A look at the density of states near the Fermi level and volume per atom of crystals of space group P-6m2 that contain sulfur

The table below lists the density of states near the Fermi level and volume per atom of 7 crystals of space group P-6m2 that contain sulfur. I calculated all values with rev-vdW-DF2 in VASP 6.6.1.

\begin{tabular}{lrr}
\hline
crystal & DOS within 0.2 eV of the Fermi level (states/eV per atom) & volume per atom (Å³) \\
\hline
ZrReSe2S2 & 0.51 & 21.3 \\
HfReSe2S2 & 0.42 & 21.1 \\
TaSbS4 & 0.58 & 21.0 \\
TiReSe2S2 & 0.58 & 19.8 \\
TiNbS4 & 0.56 & 19.1 \\
Ti2WS6 & 0.29 & 19.0 \\
PtWS4 & 0.51 & 18.7 \\
\hline
\end{tabular}

The largest volume per atom in the table belongs to ZrReSe2S2, at 21.3 Å³, and the smallest to PtWS4, at 18.7 Å³. I looked for a link between the volume per atom and the density of states near the Fermi level in these crystals and did not find a clear one. In the series TiReSe2S2 19.8 Å³, ZrReSe2S2 21.3 Å³, HfReSe2S2 21.1 Å³, one element goes down its group each time, but the volume per atom neither rises nor falls throughout.